**Films that contain titanium: mean nearest-neighbour distance and surface energy**

We report the mean nearest-neighbour distance and surface energy of 17 films that contain titanium, calculated at the SevenNet-0 level with SevenNet.

```
crystal          crystal structure    film  mean nearest-neighbour distance (Å)  surface energy (J/m²)
TiAu4(110)                    I4/m  13.7 Å                                 2.78                  0.659
Ti2Al3Cu(010)                   Cm   5.8 Å                                 2.57                  1.558
TiRu(110)                CsCl type   8.7 Å                                 2.56                  1.585
TiTaSi4(010)                  Amm2   7.1 Å                                 2.50                  1.599
TiNiSi(010)                   Pnma   7.3 Å                                 2.38                  1.868
ZrTiInN(11-20)               P-6m2   6.4 Å                                 2.31                  1.421
TiCoNiSi2(100)               I-4m2   7.1 Å                                 2.29                  1.753
Hf2Ti2NbN5(010)               Imm2   6.6 Å                                 2.13                  1.278
Zr3Ti2N5(100)                 C2/m  10.6 Å                                 2.13                  1.641
TiMoC2(11-20)                 R-3m   7.6 Å                                 2.10                  2.641
ZrTiCN(110)                 P4/mmm   4.5 Å                                 2.08                  1.265
TiNb3CN3(11-20)                R3m   7.7 Å                                 2.08                  1.838
Ti2N(100)                   rutile   5.0 Å                                 2.04                  2.348
La2MgTiO6(010)              P2_1/c   8.4 Å                                 2.03                  0.968
TiO(010)                      C2/m   6.2 Å                                 2.01                  0.775
TiNbO4(010)                   Cmmm   3.4 Å                                 1.95                  0.872
HfTiO4(001)                   P2/c   7.7 Å                                 1.94                  1.059
```

We see no systematic dependence of surface energy on mean nearest-neighbour distance here. Across the set, surface energy spans 0.659 J/m² (TiAu4(110)) to 2.641 J/m² (TiMoC2(11-20)). The 4 crystals that contain oxygen have a mean surface energy of 0.918 J/m², the others 1.650 J/m². With a mean nearest-neighbour distance of 2.13 Å, Hf2Ti2NbN5(010) is close to TiMoC2(11-20) (2.10 Å). Their surface energies, however, are 1.278 J/m² and 2.641 J/m².